Below are the surface energy, work function and mean nearest-neighbour distance of 10 films that contain silicon, each calculated with r2SCAN using VASP.

\begin{tabular}{lrrrrr}
\hline
crystal & crystal structure & film & surface energy (J/m²) & work function (eV) & mean nearest-neighbour distance (Å) \\
\hline
CaSiGe(11-20) & R3m & 11.7 Å & 1.0 & 3.09 & 2.61 \\
YbSi(001) & Cmcm & 7.7 Å & 1.0 & 3.59 & 2.72 \\
PdPtSi(100) & I-4m2 & 10.1 Å & 1.4 & 5.09 & 2.42 \\
TiNbSi2Ge2(100) & C2 & 8.5 Å & 1.7 & 4.27 & 2.53 \\
NiPtSi2(100) & Pmn2\_1 & 7.0 Å & 1.7 & 4.93 & 2.30 \\
CrSi2(0001) & P6\_422 & 10.5 Å & 2.0 & 4.19 & 2.40 \\
NiSi(001) & Pnma & 8.3 Å & 2.0 & 4.46 & 2.25 \\
YRu2Si2(100) & I4/mmm & 8.3 Å & 2.4 & 4.44 & 2.50 \\
HfPdSi(001) & Pnma & 7.5 Å & 2.5 & 3.88 & 2.56 \\
HfVSi(100) & P4/nmm & 9.1 Å & 2.8 & 4.15 & 2.57 \\
\hline
\end{tabular}

On the whole, a larger work function mostly comes with a smaller mean nearest-neighbour distance here. PdPtSi(100) and NiSi(001) do not fit the tendency. With 5.09 eV against 4.46 eV, PdPtSi(100) has the larger work function, while its mean nearest-neighbour distance of 2.42 Å is larger than the 2.25 Å of NiSi(001). Of all entries, YbSi(001) shows the largest mean nearest-neighbour distance, 2.72 Å. At the other end is NiSi(001), with 2.25 Å.